Below are the formation energy and lattice parameter a of 11 crystals of space group P4/mbm that contain boron. Each value was computed with r2SCAN in VASP.

| crystal | formation energy (eV/atom) | a (Å) |
|---|---|---|
| OsRe2B2 | −0.0524 | 5.4597 |
| RuRe2B2 | −0.1068 | 5.4551 |
| NiPdB | −0.1279 | 5.2023 |
| FeRe2B2 | −0.1356 | 5.3747 |
| CoRe2B2 | −0.2157 | 5.4009 |
| Mo3B2 | −0.3935 | 6.0181 |
| Hf3B2 | −0.4901 | 6.4420 |
| LuB4 | −0.6005 | 7.0200 |
| LaB4 | −0.6314 | 7.3191 |
| YB4 | −0.6677 | 7.1034 |
| V3B2 | −0.7911 | 5.7058 |

With some exceptions, the crystals with larger lattice parameters a are those with lower formation energies. Compare OsRe2B2 (lattice parameter a 5.4597 Å, formation energy −0.0524 eV/atom) with FeRe2B2 (lattice parameter a 5.3747 Å, formation energy −0.1356 eV/atom). The lattice parameter a is larger for OsRe2B2, but the formation energy is higher, contrary to the tendency. LaB4 has the largest lattice parameter a in the table (7.3191 Å). The smallest lattice parameter a is found for NiPdB (5.2023 Å). Averaged over the 4 crystals that contain rhenium, the lattice parameter a is 5.4226 Å, compared with 6.4015 Å for the rest.